Elastic constant C12 and lattice parameter a calculated for crystals of space group P6_3/mmc

For 10 crystals of space group P6_3/mmc, the elastic constant C12 and lattice parameter a were obtained from PET-OMat-S+D3(BJ) calculations in UPET 0.3.1 and are collected in the following table.

| crystal | C12 (GPa) | a (Å) |
|---|---|---|
| ScN | 164 | 3.7019 |
| InTe | 18 | 4.3284 |
| MoSe2 | 47 | 3.2772 |
| SrReH9 | 3 | 4.9356 |
| InS | 23 | 3.8874 |
| WS2 | 46 | 3.1528 |
| CsHgSb | 22 | 4.8905 |
| KHgSb | 30 | 4.8494 |
| WSe2 | 43 | 3.2786 |
| InSe | 22 | 4.0442 |

Among the crystals considered, ScN has the highest elastic constant C12, at 164 GPa, while the lowest elastic constant C12, 3 GPa, is obtained for SrReH9. A tendency for the elastic constant C12 to be lower in crystals whose lattice parameter a is larger can be seen in the table.

This tendency does not hold for ScN and WS2. Although ScN has the larger lattice parameter a of the two (3.7019 Å against 3.1528 Å), its elastic constant C12, 164 GPa, is higher than that of WS2, 46 GPa. The series InS 23 GPa, InSe 22 GPa, InTe 18 GPa differs by a single element taken from successive rows of one group, and the elastic constant C12 falls at every step.